## Data brief on crystals that contain lutetium: maximum atomic spin moment, volume per atom, formation energy and band gap

The table holds calculated maximum atomic spin moment, volume per atom, formation energy and band gap for 6 crystals that contain lutetium. All runs used PBE in VASP.

```
crystal             max. spin moment of an atom (μB)  volume per atom (Å³)  formation energy (eV/atom)  band gap (eV)
LuCo6Ge6 (P6/mmm)                               0.00                  13.4                       -0.35           0.00
LuCo3P2 (P6/mmm)                                0.10                  12.9                       -0.79           0.00
LuTiAl2O6 (P4/mmm)                              0.98                   9.7                       -2.70           0.00
LuNi5 (P6/mmm)                                  0.37                  13.4                       -0.32           0.00
Lu2InNi2 (P4/mbm)                               0.00                  19.1                       -0.54           0.00
LuMn2Sb2 (P-3m1)                                3.74                  23.8                       -0.15           0.00
```

I find the largest volume per atom for LuMn2Sb2 (23.8 Å³) and the smallest for LuTiAl2O6 (9.7 Å³). I see a tendency for a larger volume per atom to go with a higher formation energy. It is not without exceptions. Lu2InNi2 and LuNi5 do not fit the tendency. With 19.1 Å³ against 13.4 Å³, Lu2InNi2 has the larger volume per atom, while its formation energy of -0.54 eV/atom is lower than the -0.32 eV/atom of LuNi5.